Mean nearest-neighbour distance, shear modulus, maximum zone-centre phonon frequency without LO shift and bulk modulus of crystals of space group Amm2

Here you will find calculated values of the mean nearest-neighbour distance, shear modulus, maximum zone-centre phonon frequency without LO shift and bulk modulus for 8 crystals of space group Amm2. The calculations were done with PET-MAD-S 1.6 in UPET 0.3.1.

\begin{tabular}{lrrrr}
\hline
crystal & mean nearest-neighbour distance (Å) & shear modulus (GPa) & max. phonon at Γ, no LO shift (cm⁻¹) & bulk modulus (GPa) \\
\hline
ZrNbSi4 & 2.5394 & 86.22 & 446 & 140.46 \\
TiTaAl4 & 2.7170 & 80.38 & 364 & 115.60 \\
Al5GaN6 & 1.9011 & 120.95 & 834 & 204.94 \\
NbAlRu & 2.6317 & 72.24 & 504 & 183.36 \\
In3BiAs3P & 2.6573 & 6.22 & 273 & 51.65 \\
ZrTi2NbSi8 & 2.5081 & 91.83 & 457 & 131.91 \\
W3Mo3B2P2 & 2.3014 & 87.24 & 641 & 273.70 \\
Ta2W3MoN6 & 2.1854 & 128.86 & 520 & 292.86 \\
\hline
\end{tabular}

TiTaAl4 has the largest mean nearest-neighbour distance in this set, 2.7170 Å, while Al5GaN6 has the smallest, 1.9011 Å. There is a tendency, with some exceptions, for the mean nearest-neighbour distance to be smaller in crystals where the shear modulus is higher. TiTaAl4 and NbAlRu go against this tendency. The shear modulus of TiTaAl4 (80.38 GPa) is higher than that of NbAlRu (72.24 GPa), yet its mean nearest-neighbour distance (2.7170 Å) is larger than the mean nearest-neighbour distance of NbAlRu (2.6317 Å).